### Net spin moment per atom, work function and density of states near the Fermi level of films with (010) faces

The table below lists the net spin moment per atom, work function and density of states near the Fermi level of 7 films with (010) faces, all calculated with PBEsol in the unnamed plane-wave code.

```
crystal          crystal structure                     film  net moment per atom (μB)  work function (eV)  DOS within 0.2 eV of the Fermi level (states/eV per atom)
Fe3CoNiPd(010)                  Cm                    3.6 Å                      1.97                4.74                                                        1.2
Fe5Ni(010)                    Cmmm                    5.9 Å                      2.27                5.01                                                        1.0
Mn2CrMoAs4(010)                  –  12 Å, Mo at the surface                      0.66                3.63                                                        0.8
MnCrAs2(010)                Pmc2_1                    6.1 Å                      1.17                3.91                                                        0.7
TaCrN2(010)                     Cm                    4.1 Å                      0.44                3.69                                                        0.7
Al5FeCu4(010)                 C2/m                    8.0 Å                      0.15                4.66                                                        0.5
RbCuBr3(010)                  Pbcn                   12.2 Å                      0.18                4.92                                                        0.4
```

Fe3CoNiPd(010) has the highest density of states near the Fermi level in the table, at 1.2 states/eV per atom. The lowest density of states near the Fermi level belongs to RbCuBr3(010), at 0.4 states/eV per atom. There is a tendency for a larger net spin moment per atom to go with a higher density of states near the Fermi level. It is a tendency, not a strict rule. An example that does not fit is Fe5Ni(010), whose net spin moment per atom of 2.27 μB is larger than the 1.97 μB of Fe3CoNiPd(010), while its density of states near the Fermi level, at 1.0 states/eV per atom, is lower than the 1.2 states/eV per atom of Fe3CoNiPd(010).